The table gives calculated values of the density, volume per atom and density of states near the Fermi level for 16 crystals that contain rhodium. The calculations were done in Quantum ESPRESSO 7.5 with PBE. It should be said that the mean atomic mass is taken from the formula and not from the calculations.

```
crystal,structure,density (g/cm³),volume per atom (Å³),DOS within 0.2 eV of the Fermi level (states/eV per atom),mean atomic mass (u)
Al4Rh,R-3m,4.5,15.73,0.47,42.17
TiAl2Rh,R-3m,5.4,15.60,0.99,51.19
Al2NiRh,P3m1,6.4,13.94,0.65,53.89
La2ZnRh,P4/mmm,7.4,24.98,0.88,111.53
MgAlRh2,Heusler,7.5,14.15,0.29,64.28
Al2Cu3Rh3,R-3m,8.4,13.60,0.74,69.17
ZnRh2Ge3,Fmm2,8.5,15.99,0.46,81.52
ZrRh,CsCl type,9.0,17.86,0.97,97.07
YRh2ReSi2,Cmmm,9.0,16.43,0.69,89.52
LaRh3B2,P6/mmm,9.4,13.83,0.50,78.21
LaRh2,cubic Laves,10.0,19.06,0.53,114.91
Co2AgRh,P3m1,10.0,13.58,0.79,82.16
CoRh,CsCl type,10.3,13.08,1.41,80.92
CdRh2Sn,Heusler,10.8,16.83,0.64,109.23
PtRh3,P-6m2,14.4,14.55,1.92,125.95
RhRe,P4/mmm,16.7,14.37,0.95,144.56
```

When the crystals are compared, those with a higher density usually also show a higher mean atomic mass, though there may be exceptions. LaRh3B2 and La2ZnRh go against this tendency. LaRh3B2 has the higher density of the two (9.4 g/cm³ against 7.4 g/cm³), but its mean atomic mass (78.21 u) is lower than that of La2ZnRh (111.53 u).

La2ZnRh is less dense than LaRh3B2 even though its atoms are heavier on average. This follows from the extra room its atoms take up, 24.98 Å³ per atom against 13.83 Å³, since density is mean atomic mass over volume per atom. Taking only the 5 crystals that contain aluminium, the mean density comes out as 6.4 g/cm³, compared with 10.5 g/cm³ for the remaining ones.

With PBE, the volumes usually come out a little larger than the measured values, so the densities are a little too low.